Comparing crystals that contain bismuth by elastic constant C44 and Young's modulus

For 7 crystals that contain bismuth, the table gives the elastic constant C44 and Young's modulus as calculated with HSE06. The calculations were run in VASP.

| crystal | structure | C44 (GPa) | Young's modulus (GPa) |
|---|---|---|---|
| GaBiSO6 | P312 | 80.38 | 201.9 |
| GaBiTeO6 | P312 | 75.77 | 181.1 |
| GaWBiO6 | P312 | 67.97 | 172.0 |
| NbRuBi | half-Heusler | 52.58 | 161.6 |
| YBiO3 | P-3m1 | 53.12 | 99.7 |
| Bi2O3 | P-3m1 | 41.61 | 78.5 |
| NaBeBi | P6_3/mmc | 10.79 | 55.1 |

The highest elastic constant C44 in the table belongs to GaBiSO6 (80.38 GPa), and the lowest to NaBeBi (10.79 GPa). In this table, a higher elastic constant C44 mostly goes along with a higher Young's modulus. One exception is YBiO3 compared with NbRuBi: its elastic constant C44 is higher, 53.12 GPa against 52.58 GPa, but its Young's modulus of 99.7 GPa is lower than the 161.6 GPa of NbRuBi.